**Density of states near the Fermi level, density and volume per atom computed for crystals of space group Pm**

Calculations with PBEsol in CP2K were carried out for 9 crystals of space group Pm, and the resulting density of states near the Fermi level, density and volume per atom are tabulated below. Unlike the other values, the mean atomic mass is obtained from the formula alone.

```
crystal	DOS within 0.2 eV of the Fermi level (states/eV per atom)	density (g/cm³)	mean atomic mass (u)	volume per atom (Å³)
CrCoNi2B4	0.5	7.16	33.9	7.877
NiAg4PdSn2	0.5	10.10	104.3	17.135
Ta2VCN2	0.3	11.76	75.5	10.659
PdPt3Si2Ge2	0.2	11.79	111.6	15.728
Ni3IrSi2Ge2	0.3	8.89	71.2	13.309
InCuAg4Sn2	0.3	8.97	105.9	19.598
PtIrSiGe	0.2	13.23	122.0	15.308
CrCo2NiB4	0.6	7.24	34.0	7.790
Co2NiPtB4	0.5	10.21	51.9	8.439
```

The mean atomic mass mostly increases along with the volume per atom. This does not hold for NiAg4PdSn2 and PtIrSiGe. The volume per atom of NiAg4PdSn2 is larger, 17.135 Å³ against 15.308 Å³, while its mean atomic mass is lower, 104.3 u against 122.0 u.